# Band gaps of crystals of three elements

I calculated the band gaps of 10 crystals of three elements with G0W0@PBE, using VASP 6.6.1, and collect the results in the table below. The structures used here had been relaxed with PBE+D3(BJ) in advance. Unlike the other columns, the mean atomic mass is not a result of the calculations but is fixed by the formula.

```json
[
  {"crystal": "SnPbI6", "structure": "R3", "band gap (eV)": 1.39, "mean atomic mass (u)": 135.91},
  {"crystal": "InBrO", "structure": "Pmmn", "band gap (eV)": 3.37, "mean atomic mass (u)": 70.24},
  {"crystal": "SnPbP2", "structure": "P3m1", "band gap (eV)": 0.81, "mean atomic mass (u)": 96.96},
  {"crystal": "Pt2SnS6", "structure": "P-31m", "band gap (eV)": 1.60, "mean atomic mass (u)": 77.91},
  {"crystal": "Mo3Se2S4", "structure": "P1", "band gap (eV)": 1.08, "mean atomic mass (u)": 63.78},
  {"crystal": "LiGaBr4", "structure": "Cmmm", "band gap (eV)": 2.76, "mean atomic mass (u)": 66.05},
  {"crystal": "La2I3Cl3", "structure": "Amm2", "band gap (eV)": 4.86, "mean atomic mass (u)": 95.61},
  {"crystal": "Al4PN3", "structure": "P-6m2", "band gap (eV)": 0.78, "mean atomic mass (u)": 22.62},
  {"crystal": "Ga2TeSe", "structure": "P3m1", "band gap (eV)": 0.95, "mean atomic mass (u)": 86.50},
  {"crystal": "ZrPbN2", "structure": "P3m1", "band gap (eV)": 1.57, "mean atomic mass (u)": 81.61}
]
```

- Across this set, the band gap does not follow the mean atomic mass in any clear way.
- A similar mean atomic mass does not imply a similar band gap here. The mean atomic mass of SnPbP2 is 96.96 u and that of La2I3Cl3 is 95.61 u, but their band gaps are 0.81 eV and 4.86 eV.
- I find the largest band gap for La2I3Cl3 (4.86 eV) and the smallest band gap for Al4PN3 (0.78 eV).